GPAW calculations at the LDA level gave the densities of states near the Fermi level of 12 crystals that contain selenium shown in the table. Before the calculations, the structures were relaxed using rev-vdW-DF2. The mean atomic mass is not a result of the calculations. It follows directly from the chemical formula.

```
crystal,DOS within 0.2 eV of the Fermi level (states/eV per atom),mean atomic mass (u)
TaWTeSe3 (P3m1),0.599,122
Pt3Se5S (P3m1),0.231,112
TiPtTe2Se2 (P-3m1),0.670,109
TaMoSe4 (P2/m),0.538,99
ZnSnTeSe (R3m),0.096,98
TiPtSe4 (P-3m1),0.303,93
NbVTe2Se2 (P-6m2),0.888,93
ReSn2Se3S3 (P3m1),0.410,84
NbVSe4 (P-6m2),0.825,77
Ba2Ge2Se3S3 (C2/m),0.202,75
SiSeBr2 (C2/m),0.250,67
CuGeSeS (Pm),0.426,62
```

The highest density of states near the Fermi level in the table is that of NbVTe2Se2, 0.888 states/eV per atom, and the lowest is that of ZnSnTeSe, 0.096 states/eV per atom. No clear relation between the mean atomic mass and the density of states near the Fermi level can be seen in this table. The mean atomic mass of TaMoSe4 is 99 u and that of ZnSnTeSe is 98 u, almost equal. Their densities of states near the Fermi level differ clearly, 0.538 states/eV per atom against 0.096 states/eV per atom.

Not all of these crystals are necessarily possible to make, and this is not shown by calculations of this kind. Some exist only on paper.